## Calculated substitution energy, change in volume per atom and distance to the site's neighbours for arsenic-doped crystals that contain selenium

Below are 7 arsenic-doped crystals that contain selenium. For each, substitution energy, change in volume per atom and distance to the site's neighbours were computed with r2SCAN in the unnamed plane-wave code.

| crystal | crystal structure | defect | substitution energy (eV) | change in volume (%) | mean distance to neighbours (Å) |
|---|---|---|---|---|---|
| CdCu2SnSe4 | I-42m | As-doped, cell of 32 atoms | 1.055 | -0.247 | 2.47 |
| GeSnSeS3 | P1 | As-doped, cell of 36 atoms | 1.444 | -0.217 | 2.52 |
| Ag2HgSnSe2S2 | C2 | As-doped, cell of 32 atoms | 1.202 | 0.425 | 2.55 |
| ZnHg3Se2S2 | Pmm2 | As-doped, cell of 32 atoms | 1.474 | -0.370 | 2.50 |
| ThSeO | P4/nmm | As-doped, cell of 24 atoms | 2.625 | 0.444 | 3.26 |
| Mg2Cd3Se5 | I-4m2 | As-doped, cell of 50 atoms | 2.462 | -0.015 | 2.59 |
| InCuSe2 | I-42d | As-doped, cell of 32 atoms | 1.059 | -0.214 | 2.46 |

At the top for distance to the site's neighbours stands As-doped ThSeO, with 3.26 Å. At the bottom stands As-doped InCuSe2, with 2.46 Å. Crystals with a larger distance to the site's neighbours tend to have a higher substitution energy. One exception is As-doped Ag2HgSnSe2S2. Its distance to the site's neighbours is larger than that of As-doped ZnHg3Se2S2, 2.55 Å against 2.50 Å. Yet its substitution energy is lower, 1.202 eV against 1.474 eV. Neutral defects only. Each energy assumes atoms are exchanged with the pure elements.